For 19 point defects in crystals that contain phosphorus, the defect formation energy and outward shift of the neighbours were calculated with MACE-MPA-0, using MACE 0.3.16. The results are given in the table below.

```
crystal,crystal structure,defect,defect formation energy (eV),mean outward shift of neighbours (Å)
ZrRuP,P-62m,"P-on-Ru antisite, cell of 27 atoms",1.252,0.00
TaWMo2P4,Cm,"P vacancy (next to 3 Mo and 3 W), cell of 23 atoms",2.571,0.04
GaIn2As2P,Cm,"In-on-Ga antisite (next to 3 As and 1 P), cell of 24 atoms",0.247,0.12
Al2Ga2Sb3P,R3m,"P-on-Ga antisite (next to 3 P and 1 Sb), cell of 32 atoms",1.834,0.00
GaInP2,Pm,"In vacancy (site 2 of 3), cell of 23 atoms",2.656,-0.24
ScAl2GaP4,P4/mmm,"Ga-on-Sc antisite, +3% biaxial strain in the (001) plane, cell of 32 atoms",2.826,-0.06
Al5As2P3,I-4m2,"As vacancy, cell of 49 atoms",3.219,-0.38
Ga4SbAsP2,R3m,"Ga vacancy (next to 3 P and 1 Sb), cell of 31 atoms",1.913,-0.18
In2AsP,R3m,"In vacancy (next to 1 As and 3 P), cell of 27 atoms",2.575,-0.17
AlInSbP,P-4m2,"P-on-Sb antisite, cell of 32 atoms",-0.583,-0.20
AlBP2,R3m,"Al vacancy, cell of 27 atoms",1.175,-0.34
AlInAsP,Pmm2,"P-on-As antisite, cell of 32 atoms",-0.162,-0.08
Al4SbAsP2,Cm,"As-on-P antisite (site 2 of 2), cell of 32 atoms",0.192,0.07
NbCrW2P2,P4mm,"Cr-on-P antisite (next to 1 Nb, 8 P and 5 W), cell of 24 atoms",1.789,-0.01
TaNbAsP,Imm2,"As-on-Ta antisite, cell of 36 atoms",3.007,0.02
AlB2PN2,Imm2,"N vacancy (next to 4 B), cell of 29 atoms",2.830,0.49
Li3Be4AgP4,I4mm,"Be-on-P antisite (site 3 of 3), cell of 24 atoms",2.019,0.01
GaInAsP,I2_12_12_1,"P-on-Ga antisite, cell of 32 atoms",1.835,-0.08
GaIn2P3,P3m1,"P vacancy (next to 1 Ga and 3 In), +0.5% biaxial strain in the (0001) plane, cell of 23 atoms",1.660,-0.35
```

Of all crystals listed, the N vacancy in AlB2PN2 has the largest outward shift of the neighbours (0.49 Å), while the As vacancy in Al5As2P3 has the smallest (−0.38 Å). Within this table, the outward shift of the neighbours and the defect formation energy appear to be unrelated. The defects are neutral, and their energies refer to atoms exchanged with the pure elements.